Below are 10 point defects in crystals that contain oxygen with their outward shift of the neighbours and maximum shift of a host atom. All values were calculated with PET-OMat-S using UPET.

```json
[
  {"crystal": "NaLaW2O8", "crystal structure": "I-4", "defect": "W vacancy (site 1 of 2), cell of 23 atoms", "mean outward shift of neighbours (Å)": -0.36, "max. shift of a host atom (Å)": 1.10},
  {"crystal": "CrInH2O4", "crystal structure": "Pm", "defect": "Cr-on-In antisite, cell of 32 atoms", "mean outward shift of neighbours (Å)": -0.11, "max. shift of a host atom (Å)": 0.14},
  {"crystal": "YScO3", "crystal structure": "R3c", "defect": "Sc-on-Y antisite, cell of 30 atoms", "mean outward shift of neighbours (Å)": -0.10, "max. shift of a host atom (Å)": 0.15},
  {"crystal": "WMoO6", "crystal structure": "P4/n", "defect": "Mo vacancy, cell of 31 atoms", "mean outward shift of neighbours (Å)": -0.06, "max. shift of a host atom (Å)": 0.27},
  {"crystal": "Ba3Hf2SnO9", "crystal structure": "P-3m1", "defect": "Hf-on-Ba antisite (site 1 of 2), cell of 30 atoms", "mean outward shift of neighbours (Å)": 0.00, "max. shift of a host atom (Å)": 1.38},
  {"crystal": "LaAlO3", "crystal structure": "R-3c", "defect": "O vacancy, cell of 39 atoms", "mean outward shift of neighbours (Å)": 0.01, "max. shift of a host atom (Å)": 0.11},
  {"crystal": "LiTaO3", "crystal structure": "R3c", "defect": "Li vacancy, cell of 39 atoms", "mean outward shift of neighbours (Å)": 0.10, "max. shift of a host atom (Å)": 0.15},
  {"crystal": "GeSn3O8", "crystal structure": "Immm", "defect": "Sn vacancy (site 1 of 2), cell of 23 atoms", "mean outward shift of neighbours (Å)": 0.10, "max. shift of a host atom (Å)": 0.40},
  {"crystal": "GaInO3", "crystal structure": "R32", "defect": "In-on-Ga antisite, cell of 40 atoms", "mean outward shift of neighbours (Å)": 0.11, "max. shift of a host atom (Å)": 0.16},
  {"crystal": "YAl3O6", "crystal structure": "C2/m", "defect": "Al vacancy (6-fold site), cell of 29 atoms", "mean outward shift of neighbours (Å)": 0.24, "max. shift of a host atom (Å)": 0.41}
]
```

Outward shift of the neighbours ranges from -0.36 Å for the W vacancy in NaLaW2O8 to 0.24 Å for the Al vacancy in YAl3O6. Here maximum shift of a host atom and outward shift of the neighbours vary without a clear connection.